### Point defects in crystals that contain boron compared by maximum shift of a host atom, maximum atomic spin moment, maximum gap near the Fermi level and outward shift of the neighbours

The table lists the maximum shift of a host atom, maximum atomic spin moment, maximum gap near the Fermi level and outward shift of the neighbours of 11 point defects in crystals that contain boron, which we calculate with r2SCAN in VASP.

| crystal | crystal structure | defect | max. shift of a host atom (Å) | max. spin moment of an atom (μB) | max. gap near the Fermi level (eV) | mean outward shift of neighbours (Å) |
|---|---|---|---|---|---|---|
| AlBN2 | P3m1 | N vacancy (next to 1 B), cell of 35 atoms | 0.16 | 0.289 | 2.7 | 0.164 |
| Al2GaBAs4 | Pm | As vacancy (site 4 of 4), cell of 31 atoms | 0.65 | 0.181 | 0.4 | 0.134 |
| B6AsP5 | Cm | P vacancy (site 4 of 5), cell of 35 atoms | 0.18 | 0.193 | 0.3 | 0.141 |
| BAsO4 | I-4 | B-on-As antisite, cell of 30 atoms | 0.32 | 0.410 | 3.9 | -0.258 |
| B6PN5 | R3 | B vacancy (site 4 of 4), cell of 47 atoms | 0.32 | 0.374 | 3.8 | 0.294 |
| BN | zinc blende | B vacancy, cell of 53 atoms | 0.13 | 0.480 | 3.1 | 0.135 |
| BP | wurtzite | B vacancy, cell of 35 atoms | 0.04 | 0.196 | 0.6 | 0.030 |
| Al3BAs2P2 | P3m1 | As vacancy (next to 1 Al and 3 B), cell of 31 atoms | 1.07 | 0.180 | 0.5 | 0.758 |
| BAs | zinc blende | As vacancy, cell of 31 atoms | 0.13 | 0.116 | 0.5 | 0.129 |
| Al2BP3 | P3m1 | B vacancy, cell of 23 atoms | 0.78 | 0.240 | 0.6 | 0.307 |
| AlGaB2N4 | Amm2 | N vacancy (next to 2 Al and 2 B), cell of 31 atoms | 0.24 | 0.172 | 1.7 | 0.030 |

The maximum gap near the Fermi level mostly increases along with the maximum atomic spin moment: a larger maximum atomic spin moment usually comes with a larger maximum gap near the Fermi level. The P vacancy in B6AsP5 departs from this trend: its maximum atomic spin moment is larger than that of the N vacancy in AlGaB2N4 (0.193 μB against 0.172 μB), yet its maximum gap near the Fermi level is smaller (0.3 eV against 1.7 eV). The mean maximum atomic spin moment is 0.329 μB among the 4 crystals that contain nitrogen and 0.217 μB among the others. The maximum atomic spin moment ranges from 0.116 μB for the As vacancy in BAs to 0.480 μB for the B vacancy in BN.